Calculated defect formation energy, maximum shift of a host atom and outward shift of the neighbours for a set of point defects in crystals that contain germanium

We report defect formation energy, maximum shift of a host atom and outward shift of the neighbours of 13 point defects in crystals that contain germanium, all computed with PET-MAD-S 1.6 using UPET.

| crystal | crystal structure | defect | defect formation energy (eV) | max. shift of a host atom (Å) | mean outward shift of neighbours (Å) |
|---|---|---|---|---|---|
| SiGe2Pb | P3m1 | Pb vacancy (next to 3 Ge and 1 Si), cell of 31 atoms | 1.466 | 0.8 | -0.562 |
| GeSn | zinc blende | Sn vacancy, cell of 31 atoms | 2.918 | 0.5 | -0.487 |
| Si5GeC4 | I-4 | Ge-on-Si antisite (4-fold site), cell of 40 atoms | 1.161 | 0.1 | 0.076 |
| Si7Ge | Cm | Si-on-Ge antisite, cell of 32 atoms | 0.127 | 0.0 | -0.033 |
| Si2GeC | Pmm2 | Ge vacancy, cell of 31 atoms | 0.338 | 0.5 | -0.035 |
| Si3Ge5 | Cm | Ge vacancy (site 4 of 5), cell of 31 atoms | 3.268 | 0.5 | -0.363 |
| SiGe11 | Cm | Ge vacancy (site 7 of 11), cell of 23 atoms | 2.591 | 0.4 | -0.297 |
| Si3Ge3N8 | R-3m | Ge-on-Si antisite (6-fold site), cell of 28 atoms | 2.573 | 0.1 | 0.061 |
| ZnGeP2 | I-42d | Zn-on-P antisite, cell of 32 atoms | 2.058 | 0.2 | 0.104 |
| SiGeC | P3m1 | C-on-Ge antisite (next to 4 C), cell of 24 atoms | 3.934 | 0.3 | -0.280 |
| Si5Ge2SnC4 | Cm | C vacancy (site 2 of 4), cell of 23 atoms | 2.442 | 0.4 | 0.084 |
| SiGe9 | R3m | Ge vacancy (site 2 of 9), cell of 29 atoms | 2.686 | 0.4 | -0.344 |
| GeSnTeSe | R3m | Te-on-Se antisite, cell of 28 atoms | 0.338 | 0.1 | 0.067 |

Extremes of outward shift of the neighbours: the Zn-on-P antisite in ZnGeP2 at 0.104 Å and the Pb vacancy in SiGe2Pb at -0.562 Å. A larger outward shift of the neighbours tends to go with a smaller maximum shift of a host atom. Counter to this, the maximum shift of a host atom of the Zn-on-P antisite in ZnGeP2 (0.2 Å) is larger than that of the Si-on-Ge antisite in Si7Ge (0.0 Å), although the Zn-on-P antisite in ZnGeP2 has the larger outward shift of the neighbours (0.104 Å against -0.033 Å). Only neutral defects are considered, with atoms exchanged with the pure elements.